Debye temperature, elastic constant C12 and Young's modulus of crystals that contain sulfur

The values below are calculated, not measured. They give the Debye temperature, elastic constant C12 and Young's modulus of 12 crystals that contain sulfur, from PBE runs in the unnamed code.

```
crystal           elastic Debye temperature (K)  C12 (GPa)  Young's modulus (GPa)
Ag4SO (P-43m)                                58         54                   4.05
K3SI (R3)                                   147          5                  13.08
LaZnSbS (P4/nmm)                            164         41                  32.58
Pb3Te2S (P-3m1)                             186         23                  62.45
LiSbS3 (R3c)                                318         26                  63.11
LaLu3S4 (Pm-3m)                             267         25                 100.48
Ge3TeS2 (P-3m1)                             343         26                 104.83
Al3GaS6 (R3)                                482         69                 118.55
Sc4S3O3 (R32)                               494        100                 123.69
HfSO (P2_13)                                357         99                 152.04
RuS2 (Pa-3)                                 598         58                 296.90
OsS2 (Pa-3)                                 514         66                 337.25
```

The Debye temperature and the Young's modulus tend to rise together. A higher Debye temperature usually comes with a higher Young's modulus. Among the departures from this tendency is LiSbS3. Its Debye temperature of 318 K exceeds the 267 K of LaLu3S4, whereas its Young's modulus (63.11 GPa) is lower than the 100.48 GPa found for LaLu3S4. The Debye temperature is highest for RuS2 (598 K) and lowest for Ag4SO (58 K).